## Results for crystals of space group Cccm: density, mean nearest-neighbour distance and band gap

The following table holds density, mean nearest-neighbour distance and band gap of 7 crystals of space group Cccm, as computed with PBEsol in Quantum ESPRESSO. The mean atomic mass is not a calculated result. It follows directly from the formula.

```
crystal    density (g/cm³)  mean nearest-neighbour distance (Å)  mean atomic mass (u)  band gap (eV)
SrIn2Se4               5.3                               2.6694                    90          1.648
SrGa2Se4               4.9                               2.5232                    78          1.710
HfCoNiSi2              9.0                               2.3456                    70          0.000
SrAl2Se4               4.2                               2.5104                    65          2.987
Al4CuAu                6.5                               2.5852                    61          0.000
YSc2InN4               5.9                               2.2533                    44          0.708
BeS2                   2.0                               2.0796                    24          1.047
```

The mean nearest-neighbour distance and the mean atomic mass tend to rise together here: a larger mean nearest-neighbour distance usually comes with a higher mean atomic mass. Not every pair follows the pattern. For Al4CuAu and HfCoNiSi2, the mean nearest-neighbour distances are 2.5852 Å and 2.3456 Å, so Al4CuAu has the larger mean nearest-neighbour distance, yet the mean atomic masses are 61 u and 70 u, and the mean atomic mass of Al4CuAu is the lower one.

Among these crystals, SrIn2Se4 shows the largest mean nearest-neighbour distance (2.6694 Å), while BeS2 shows the smallest (2.0796 Å). Replacing one element by the next heavier member of its group raises the mean nearest-neighbour distance each time: SrAl2Se4 2.5104 Å, SrGa2Se4 2.5232 Å, SrIn2Se4 2.6694 Å.